# Computed distance to the site's neighbours and change in volume per atom across point defects in crystals that contain iron

Below are 9 point defects in crystals that contain iron with their distance to the site's neighbours and change in volume per atom. All values were calculated with SevenNet-0 using SevenNet.

| crystal | crystal structure | defect | mean distance to neighbours (Å) | change in volume (%) |
|---|---|---|---|---|
| FePd3 | Cu3Au type | Zn-doped, cell of 32 atoms | 2.7812 | 0.147 |
| TiFe | CsCl type | Ru-doped, cell of 32 atoms | 2.6176 | 0.896 |
| LaFe4Sb12 | Im-3 | 12.5% Ru | 2.6525 | 1.018 |
| TiVFe2 | P4/mmm | 12.5% Sc, +1% biaxial strain in the (001) plane | 2.6966 | 1.136 |
| FeCo2Si | Heusler | Ir-doped, cell of 32 atoms | 2.5259 | 1.623 |
| BiFeO3 | R3c | Se-doped, cell of 40 atoms | 2.1756 | 2.571 |
| Fe3Co4Ni5 | Pm | 10% Au | 2.5928 | 2.756 |
| Fe3Co5Pd2 | P3m1 | 16.7% Al | 2.5960 | 2.967 |
| Fe3Co5Pt2 | P4/mmm | Ir-doped, cell of 40 atoms | 2.5339 | 3.155 |

The largest distance to the site's neighbours belongs to Zn-doped FePd3 and the smallest distance to the site's neighbours to Se-doped BiFeO3. On the whole, the change in volume per atom falls as the distance to the site's neighbours rises.

Compare Fe3Co5Pd2 with 16.7% Al with Ir-doped FeCo2Si: the distance to the site's neighbours is 2.5960 Å against 2.5259 Å, so larger for Fe3Co5Pd2 with 16.7% Al, while the change in volume per atom of Fe3Co5Pd2 with 16.7% Al is larger, 2.967 % against 1.623 %. A similar distance to the site's neighbours does not mean a similar change in volume per atom. For Ru-doped TiFe and Fe3Co5Pd2 with 16.7% Al the distance to the site's neighbours is 2.6176 Å and 2.5960 Å, but the change in volume per atom is 0.896 % and 2.967 %.